Listed are 9 crystals of space group Pmc2_1 that contain oxygen and their electronic permittivity, volume per atom and lattice parameter c. The calculations used PBEsol and were carried out in VASP.

| crystal | electronic relative permittivity | volume per atom (Å³) | c (Å) |
|---|---|---|---|
| TiSiO4 | 2.74 | 18.736 | 5.231 |
| ZrTiO4 | 3.82 | 18.469 | 6.133 |
| HfTiO4 | 3.69 | 18.281 | 6.130 |
| ZrSiO4 | 2.88 | 17.142 | 4.176 |
| ZnGeO2 | 4.51 | 15.146 | 5.059 |
| CaAlNO | 4.28 | 13.273 | 5.130 |
| AlCdNO | 5.28 | 12.774 | 5.307 |
| MgZnO2 | 3.72 | 11.855 | 5.163 |
| ZnAlNO | 4.55 | 11.057 | 5.102 |

Crystals with a higher electronic permittivity tend to have a smaller volume per atom. Not every crystal fits. ZnGeO2 has the higher electronic permittivity (4.51, against 3.72 for MgZnO2) but the larger volume per atom (15.146 Å³, against 11.855 Å³). Likewise, ZrTiO4 has a higher electronic permittivity than ZrSiO4 (3.82 against 2.88), while its volume per atom is larger (18.469 Å³ against 17.142 Å³). The electronic permittivity alone does not settle the volume per atom. HfTiO4 and MgZnO2 are close in electronic permittivity (3.69, 3.72) yet differ clearly in volume per atom (18.281 Å³, 11.855 Å³).